Below are 16 crystals of space group Pm with their mean nearest-neighbour distance and minimum direct gap, as calculated using VASP 6.6.1 with PBE+D3(BJ).

```
crystal     mean nearest-neighbour distance (Å)  minimum direct gap (eV)
Li2H2SeO                                 1.4634                    2.592
Li2TeH2O                                 1.5720                    0.693
SbAsF6                                   1.8884                    4.976
ZrHfS6                                   2.3347                    1.137
Al8Se5S3                                 2.3744                    1.200
WMoSe4                                   2.5310                    1.251
Mo4TeSe7                                 2.5432                    0.965
Hf4SeS7                                  2.5444                    0.776
W3MoTe3Se5                               2.5831                    0.777
MoTeSe                                   2.6185                    1.078
LuNbP2I2                                 2.6195                    1.162
Sn2Se3S                                  2.6670                    0.715
Sb8Te3Se9                                2.7264                    0.562
Sb4Te4SeS                                2.8978                    0.385
Bi4Te3Se2S                               2.9173                    0.621
Bi3SbTe5Se                               3.0120                    0.242
```

At the top of the minimum direct gap range sits SbAsF6 with 4.976 eV. At the bottom is Bi3SbTe5Se with 0.242 eV. Where mean nearest-neighbour distance is larger, minimum direct gap is usually smaller. Compare LuNbP2I2 with Li2TeH2O. The mean nearest-neighbour distance of LuNbP2I2 is larger (2.6195 Å against 1.5720 Å), yet its minimum direct gap (1.162 eV) is larger than that of Li2TeH2O (0.693 eV). Of the crystals in the table, 12 contain selenium. Their mean minimum direct gap is 0.930 eV, compared with 1.992 eV for the remainder.